For 7 crystals of four elements, the minimum direct gaps given in the table were obtained from LDA calculations performed with Quantum ESPRESSO 7.5. The crystal structures used in these calculations had previously been relaxed at the r2SCAN level. The mean atomic mass requires no calculation, as it is fixed by the chemical formula.

<table>
<tr><th>crystal</th><th>structure</th><th>minimum direct gap (eV)</th><th>mean atomic mass (u)</th></tr>
<tr><td>CsGeI2Br</td><td>P4/mmm</td><td>0.5</td><td>107.8</td></tr>
<tr><td>KSnI2Br</td><td>Amm2</td><td>0.6</td><td>98.3</td></tr>
<tr><td>NbPb2BiO6</td><td>I4/m</td><td>1.7</td><td>81.2</td></tr>
<tr><td>Ag4SiGeS6</td><td>P1</td><td>0.7</td><td>60.4</td></tr>
<tr><td>ZnAl2SnN4</td><td>Pm</td><td>0.9</td><td>36.8</td></tr>
<tr><td>Zn2SiGeN4</td><td>Pc</td><td>2.8</td><td>35.9</td></tr>
<tr><td>Li4SiGeS6</td><td>P1</td><td>2.6</td><td>26.7</td></tr>
</table>

The largest minimum direct gap in the table is found for Zn2SiGeN4, at 2.8 eV, and the smallest for CsGeI2Br, at 0.5 eV. In general, a higher mean atomic mass goes along with a smaller minimum direct gap in this set.

For NbPb2BiO6 and Ag4SiGeS6 the tendency does not hold. With 81.2 u, the mean atomic mass of NbPb2BiO6 is higher than the 60.4 u of Ag4SiGeS6, yet its minimum direct gap, 1.7 eV, is larger than 0.7 eV. Averaged over the 3 crystals that contain silicon, the minimum direct gap is 2.0 eV, compared with 0.9 eV for the others. Some of these crystals exist only on paper, and calculations of this kind cannot show whether all of them can be made.